**Computed maximum atomic spin moment, defect formation energy and maximum shift of a host atom for point defects in crystals that contain germanium**

The maximum atomic spin moment, defect formation energy and maximum shift of a host atom of 9 point defects in crystals that contain germanium were computed with PBEsol. The unnamed code was used for all runs, and the table shows the results.

| crystal | crystal structure | defect | max. spin moment of an atom (μB) | defect formation energy (eV) | max. shift of a host atom (Å) |
|---|---|---|---|---|---|
| Mg2TiGeO6 | R3 | Ti-on-Mg antisite (site 2 of 2), cell of 40 atoms | 0.6 | 0.91 | 0.1 |
| Si3Ge3N8 | C2 | Ge vacancy (site 1 of 2), cell of 27 atoms | 0.4 | 8.65 | 0.1 |
| Fe6Ge2B | P-62m | Fe vacancy (13-fold site), cell of 26 atoms | 2.3 | 0.95 | 0.1 |
| MgFe4GeO8 | F-43m | O vacancy (next to 3 Fe and 1 Mg), cell of 27 atoms | 3.6 | 3.41 | 0.2 |
| GeSnO4 | P2/c | Ge vacancy, cell of 23 atoms | 0.6 | 11.91 | 0.2 |
| NbNiGe2 | P4/nmm | Ni interstitial, cell of 33 atoms | 0.2 | 0.77 | 0.3 |
| CeMn2Ge2 | I4/mmm | Ce-on-Mn antisite, cell of 25 atoms | 2.0 | 2.13 | 0.3 |
| MgGa2GeN4 | I-4 | Ge vacancy, cell of 39 atoms | 0.6 | 9.08 | 0.4 |
| Si3GeO8 | C2 | Si vacancy (site 2 of 2), cell of 47 atoms | 0.7 | 16.32 | 0.6 |

No clear link between the maximum atomic spin moment and the defect formation energy appears in these results. The maximum atomic spin moment ranges from 0.2 μB for the Ni interstitial in NbNiGe2 to 3.6 μB for the O vacancy in MgFe4GeO8. We consider neutral defects only. Their energies assume that atoms are exchanged with the pure elements.